# Computed minimum direct gap, effective electron mass and mean nearest-neighbour distance of selected crystals of space group P6_3/mmc

Listed below are 10 crystals of space group P6_3/mmc together with their minimum direct gap, effective electron mass and mean nearest-neighbour distance. All values were obtained from r2SCAN calculations performed in GPAW 26.7.0.

```
crystal	minimum direct gap (eV)	electron mass (mₑ)	mean nearest-neighbour distance (Å)
K3Sb	0.8	0.17	3.53
Na3Sb	1.0	0.12	3.12
SrAl2As2	1.2	0.32	2.66
NaNbS2	1.5	0.61	2.58
Cs3AuS	2.1	0.60	3.44
GaInO3	2.3	0.22	2.00
Li3Sb	2.3	0.29	2.71
LuYO3	3.6	0.41	2.20
MgBrF	4.6	0.39	2.14
SiO2	6.1	0.60	1.61
```

In general, a larger mean nearest-neighbour distance is accompanied by a smaller minimum direct gap, with some exceptions. Cs3AuS and SrAl2As2 run against the tendency: with a mean nearest-neighbour distance of 3.44 Å against 2.66 Å, Cs3AuS has the larger mean nearest-neighbour distance, whereas its minimum direct gap, 2.1 eV against 1.2 eV, is larger. A second departure from the tendency appears in the comparison of Li3Sb with NaNbS2. Here Li3Sb has the larger mean nearest-neighbour distance (2.71 Å versus 2.58 Å), whereas its minimum direct gap, 2.3 eV, is larger than the 1.5 eV computed for NaNbS2. Moving down the group gives a mean nearest-neighbour distance that increases without exception: Li3Sb 2.71 Å, Na3Sb 3.12 Å, K3Sb 3.53 Å.